## Calculated maximum atomic spin moment, density of states near the Fermi level and defect formation energy for point defects in crystals that contain cobalt

Calculations with PBEsol in VASP supplied the maximum atomic spin moment, density of states near the Fermi level and defect formation energy shown for the 14 point defects in crystals that contain cobalt in this table.

| crystal | crystal structure | defect | max. spin moment of an atom (μB) | DOS within 0.4 eV of the Fermi level (states/eV per atom) | defect formation energy (eV) |
|---|---|---|---|---|---|
| Y2CoRu3 | R-3m | Y vacancy, cell of 23 atoms | 1.09 | 1.2 | 3.66 |
| Al2CoIr | P4/mmm | Ir-on-Al antisite, cell of 32 atoms | 0.52 | 0.5 | 2.84 |
| CoRh | WC type | Rh vacancy, +2% biaxial strain in the (0001) plane, cell of 35 atoms | 1.89 | 1.3 | 2.62 |
| Al4CoNiRu2 | R-3m | Ni-on-Al antisite (14-fold site), cell of 32 atoms | 0.52 | 0.4 | 2.07 |
| Mn2GaCo4Si | R-3m | Mn vacancy, cell of 31 atoms | 2.69 | 0.6 | 2.06 |
| FeCo | Cmmm | Fe vacancy, cell of 31 atoms | 2.64 | 1.0 | 1.94 |
| La2CoCuO6 | R-3 | O interstitial, cell of 41 atoms | 0.95 | 0.5 | 1.67 |
| Co3CuN | Pm-3m | N vacancy, cell of 34 atoms | 1.45 | 1.2 | 0.97 |
| Co2NiPt | P4/mmm | C interstitial, cell of 33 atoms | 1.75 | 1.2 | 0.55 |
| GaFe3Co4 | P4/mmm | Ga-on-Co antisite, cell of 32 atoms | 2.72 | 0.8 | 0.54 |
| Co | fcc | C interstitial, cell of 28 atoms | 1.69 | 1.1 | 0.41 |
| FeCoNi | I4mm | Co-on-Fe antisite, cell of 27 atoms | 2.54 | 1.1 | -0.04 |
| Co3Au | Cu3Au type | Au-on-Co antisite, cell of 32 atoms | 1.74 | 1.1 | -0.19 |
| ZrCo2 | cubic Laves | N interstitial, cell of 25 atoms | 0.00 | 1.1 | -0.34 |

Across these crystals, knowing the density of states near the Fermi level says little about the maximum atomic spin moment. The largest maximum atomic spin moment in the set belongs to the Ga-on-Co antisite in GaFe3Co4 (2.72 μB), and the smallest belongs to the N interstitial in ZrCo2 (0.00 μB). The energies listed are for neutral defects, with atoms exchanged against the pure elements.